Listed below are the minimum direct gap, lattice parameter a, effective hole mass and density of 8 crystals of space group P3m1 that contain arsenic. The values were calculated with GPAW 26.7.0 at the rSCAN level.

| crystal | minimum direct gap (eV) | a (Å) | hole mass (mₑ) | density (g/cm³) |
|---|---|---|---|---|
| YAlAs2 | 1.73 | 4.251 | 1.250 | 3.9 |
| Al3AsP2 | 2.89 | 3.917 | 0.332 | 2.8 |
| Al6SbAs2P3 | 0.87 | 3.986 | 0.293 | 3.2 |
| B3AsP2 | 2.93 | 3.265 | 0.251 | 3.8 |
| B3Sb2As | 1.24 | 3.605 | 0.206 | 5.9 |
| Ga3AsP2 | 1.65 | 3.920 | 0.189 | 4.5 |
| Ga5InAs6 | 0.44 | 4.065 | 0.125 | 5.3 |
| In3AsP2 | 0.59 | 4.217 | 0.114 | 5.0 |

In most cases, the effective hole mass is smaller where the density is higher. One counterexample is found in YAlAs2, whose density is higher than that of Al6SbAs2P3 (3.9 g/cm³ against 3.2 g/cm³) while its effective hole mass is larger (1.250 mₑ against 0.293 mₑ). No uniform trend in effective hole mass is observed along the series B3AsP2 0.251 mₑ, Al3AsP2 0.332 mₑ, Ga3AsP2 0.189 mₑ, In3AsP2 0.114 mₑ, in which one element is exchanged for successively heavier members of the same group.